**Calculated minimum direct gaps of crystals that contain niobium**

Using VASP 6.6.1 with BLYP, we computed the minimum direct gaps for a set of 11 crystals that contain niobium, listed in the table that follows. Structural relaxation was done in a separate step with r2SCAN, ahead of these calculations. The column with the mean atomic mass needs no calculation, since it follows from the chemical formula.

| crystal | structure | minimum direct gap (eV) | mean atomic mass (u) |
|---|---|---|---|
| Nb2Pd3Te8 | Pbam | 0.30 | 117.4 |
| NbCu3Se4 | I-42m | 0.37 | 74.9 |
| Nb2Pd3Se8 | Pbam | 0.65 | 87.4 |
| Nb2Pd3S8 | Pbam | 0.85 | 58.6 |
| LiNbS3 | R3c | 1.11 | 39.2 |
| MgTaNbO6 | P-42_1m | 2.46 | 43.8 |
| ScNbPb2O6 | Amm2 | 2.89 | 64.8 |
| Nb2O5 | Pmmn | 2.95 | 38.0 |
| Ba2LaNbO6 | C2/m | 3.29 | 60.2 |
| LiNbO3 | R3c | 3.60 | 29.6 |
| YNbO4 | P2/c | 3.76 | 41.0 |

The largest minimum direct gap belongs to YNbO4 and the smallest minimum direct gap to Nb2Pd3Te8, with 3.76 eV and 0.30 eV respectively. On the whole, the mean atomic mass and the minimum direct gap run against each other: where the mean atomic mass is higher, the minimum direct gap tends to be smaller. An exception to this trend shows up with Ba2LaNbO6 and LiNbS3. Although Ba2LaNbO6 has the higher mean atomic mass of the two (60.2 u against 39.2 u), its minimum direct gap is larger, at 3.29 eV against 1.11 eV. For the 6 entries that contain oxygen, the mean minimum direct gap comes to 3.16 eV, while the remaining crystals average 0.66 eV. A clean group trend shows up in Nb2Pd3S8 0.85 eV, Nb2Pd3Se8 0.65 eV, Nb2Pd3Te8 0.30 eV. As one element moves down its group, the minimum direct gap goes down each time.